### Calculation of band gap, ionisation energy and electron affinity for single layers

This table contains 13 single layers. Their band gap, ionisation energy and electron affinity were computed in the unnamed code with HSE06. The structures used here had been relaxed beforehand with PBEsol.

<table>
<tr><th>crystal</th><th>band gap (eV)</th><th>ionisation energy (eV)</th><th>electron affinity (eV)</th></tr>
<tr><td>CdNiCl4</td><td>4.433</td><td>8.4</td><td>3.943</td></tr>
<tr><td>SnBi2Te4</td><td>1.102</td><td>5.3</td><td>4.207</td></tr>
<tr><td>AlInSe2</td><td>2.321</td><td>5.8</td><td>3.466</td></tr>
<tr><td>CrBrO</td><td>3.011</td><td>6.9</td><td>3.938</td></tr>
<tr><td>SnO2</td><td>4.414</td><td>9.6</td><td>5.184</td></tr>
<tr><td>PdPtBrCl3</td><td>2.681</td><td>7.2</td><td>4.500</td></tr>
<tr><td>Pd2Pt2Br7Cl</td><td>2.505</td><td>6.9</td><td>4.419</td></tr>
<tr><td>Sc2SnTe4</td><td>0.932</td><td>5.3</td><td>4.411</td></tr>
<tr><td>SnSe2</td><td>1.437</td><td>6.5</td><td>5.045</td></tr>
<tr><td>PdPtBr2Cl2</td><td>2.634</td><td>7.1</td><td>4.492</td></tr>
<tr><td>Ga3Te2Se</td><td>2.325</td><td>5.5</td><td>3.221</td></tr>
<tr><td>SnS2</td><td>2.459</td><td>7.4</td><td>4.915</td></tr>
<tr><td>CuCl2</td><td>2.468</td><td>7.9</td><td>5.419</td></tr>
</table>

Where the ionisation energy is higher, the band gap is mostly larger too. This tendency is not followed by CuCl2 and CrBrO. Although CuCl2 has the higher ionisation energy (7.9 eV, compared with 6.9 eV for CrBrO), its band gap of 2.468 eV is smaller than the 3.011 eV of CrBrO. The 3 crystals that contain tellurium have a mean ionisation energy of 5.4 eV. For the others, the mean is 7.4 eV.